The lattice parameter a, product of resistivity and mean free path and density of crystals of the Cu3Au type that contain molybdenum from calculation

Each row of the table is one of 6 crystals of the Cu3Au type that contain molybdenum. The columns give the lattice parameter a, product of resistivity and mean free path and density. All entries were obtained with PBEsol in the unnamed code.

```
crystal  a (Å)  resistivity × mean free path (×10⁻¹⁶ Ω m²)  density (g/cm³)
Ru3Mo     3.81                                         5.2            11.99
NiMo3     3.83                                         5.9            10.25
CuMo3     3.85                                         7.2            10.22
AgMo3     3.95                                         7.4            10.69
AlMo3     3.93                                         7.5             8.63
Al3Mo     3.91                                         8.3             4.93
```

Al3Mo has the largest product of resistivity and mean free path of the table, 8.3 ×10⁻¹⁶ Ω m². Ru3Mo has the smallest, 5.2 ×10⁻¹⁶ Ω m². Where the product of resistivity and mean free path is larger, the density is mostly lower. Compare AgMo3 with NiMo3. AgMo3 has the larger product of resistivity and mean free path of the two, 7.4 ×10⁻¹⁶ Ω m² against 5.9 ×10⁻¹⁶ Ω m². Its density is still higher, 10.69 g/cm³ against 10.25 g/cm³. This pair is an exception.